### Films that contain germanium: ionisation energy and electron affinity

Here the ionisation energy and electron affinity of 10 films that contain germanium are shown. Each value was calculated in VASP, with PW91 as the method. The structures were not relaxed in these calculations. They had already been relaxed with PBE.

```json
[
  {"crystal": "Mg2Ge(111)", "crystal structure": "antifluorite", "film": "11.1 Å", "ionisation energy (eV)": 3.35, "electron affinity (eV)": 2.8},
  {"crystal": "SiGeO4(100)", "crystal structure": "Cmmm", "film": "6.1 Å", "ionisation energy (eV)": 8.25, "electron affinity (eV)": 5.2},
  {"crystal": "GePb4C3(11-20)", "crystal structure": "P3m1", "film": "9.8 Å", "ionisation energy (eV)": 4.23, "electron affinity (eV)": 4.2},
  {"crystal": "GeSn(110)", "crystal structure": "zinc blende", "film": "11.0 Å, H-capped", "ionisation energy (eV)": 4.54, "electron affinity (eV)": 4.2},
  {"crystal": "GeO2(001)", "crystal structure": "P4_12_12", "film": "9.1 Å", "ionisation energy (eV)": 8.14, "electron affinity (eV)": 6.2},
  {"crystal": "SnGeSiC(11-20)", "crystal structure": "P3m1", "film": "7.5 Å", "ionisation energy (eV)": 4.59, "electron affinity (eV)": 4.4},
  {"crystal": "GeSe2(010)", "crystal structure": "Fdd2", "film": "10.1 Å", "ionisation energy (eV)": 5.88, "electron affinity (eV)": 4.8},
  {"crystal": "Si2GeC(11-20)", "crystal structure": "P3m1", "film": "6.9 Å", "ionisation energy (eV)": 4.45, "electron affinity (eV)": 4.3},
  {"crystal": "Si3GeC2(100)", "crystal structure": "C2", "film": "15.2 Å", "ionisation energy (eV)": 4.76, "electron affinity (eV)": 4.7},
  {"crystal": "SiGe3(10-10)", "crystal structure": "P6_3mc", "film": "13.9 Å, H-capped", "ionisation energy (eV)": 4.43, "electron affinity (eV)": 3.8}
]
```

The highest ionisation energy in the table is found for SiGeO4(100) (8.25 eV), and the lowest ionisation energy for Mg2Ge(111) (3.35 eV). It can be seen that electron affinity and ionisation energy mostly rise together: the crystals with a larger electron affinity usually have a higher ionisation energy. An exception to this tendency is formed by GePb4C3(11-20) and SiGe3(10-10). The electron affinity of GePb4C3(11-20) is larger (4.2 eV against 3.8 eV), yet its ionisation energy (4.23 eV) is lower than that of SiGe3(10-10) (4.43 eV).